# Table of formation energy and density of states near the Fermi level for crystals that contain iodine

Ran 13 crystals that contain iodine in GPAW with r2SCAN. The table lists the resulting formation energy and density of states near the Fermi level.

| crystal | structure | formation energy (eV/atom) | DOS within 0.2 eV of the Fermi level (states/eV per atom) |
|---|---|---|---|
| Li2PdI6 | I4/mmm | -0.65 | 0.046 |
| Pb2IN | R-3m | 0.08 | 0.100 |
| ScBi2S4I | P4/mmm | -0.78 | 0.104 |
| CsHgIBr2 | P4/mmm | -1.22 | 0.108 |
| Au4IN | I-4m2 | 0.59 | 0.133 |
| Cd2AsI | P-6m2 | -0.27 | 0.179 |
| Cd2Ge2I3N3 | R3 | 0.17 | 0.222 |
| PdPtSbI | P3m1 | -0.21 | 0.473 |
| AgAuI2 | I4/mcm | 0.05 | 0.493 |
| YTi2S4I | P4/mmm | -1.54 | 0.589 |
| PdPtAsI | P3m1 | -0.11 | 0.647 |
| ZnCuIN | R3m | 0.40 | 0.751 |
| K2TaI6 | Fm-3m | -1.16 | 0.941 |

Largest value of density of states near the Fermi level is for K2TaI6 (0.941 states/eV per atom). Smallest is for Li2PdI6 (0.046 states/eV per atom). Checked formation energy against density of states near the Fermi level. No clear relation in this set.